# Numerical results for crystals that contain silicon: maximum zone-centre phonon frequency without LO shift, static permittivity and electronic permittivity

The following table holds the maximum zone-centre phonon frequency without LO shift, static permittivity and electronic permittivity of 13 crystals that contain silicon. The values come from calculations in Quantum ESPRESSO with LDA.

```
crystal	max. phonon at Γ, no LO shift (cm⁻¹)	static relative permittivity	electronic relative permittivity
SiGe (zinc blende)	411.98	14.90	14.89
SiSn3C4 (P-43m)	707.02	12.73	8.93
SiC (P6_3mc)	924.64	10.48	7.05
SiC (zinc blende)	798.38	10.23	6.87
MgSiO3 (R-3)	786.32	9.36	3.18
SiO2 (I4_1/amd)	938.84	8.89	3.24
LiSi2N3 (Cmc2_1)	1074.53	8.62	4.29
SiS2 (I-42d)	548.14	8.24	5.82
Si2N2O (Cmc2_1)	1077.55	6.22	3.37
K2SiF6 (Fm-3m)	745.99	4.89	2.02
SiO2 (P3_221)	1146.42	4.77	2.54
SiO2 (P3_121)	1135.10	4.76	2.54
HfSiO4 (F-43m)	1088.75	3.79	2.24
```

As a tendency, the crystals with the higher static permittivities have the lower maximum zone-centre phonon frequencies without LO shift. SiC (P6_3mc) and SiS2 depart from this tendency. The static permittivity of SiC (P6_3mc) is higher (10.48 against 8.24), but its maximum zone-centre phonon frequency without LO shift is higher (924.64 cm⁻¹ against 548.14 cm⁻¹). A mean maximum zone-centre phonon frequency without LO shift of 1028.83 cm⁻¹ is found for the 6 crystals that contain oxygen, compared with 744.38 cm⁻¹ for the rest.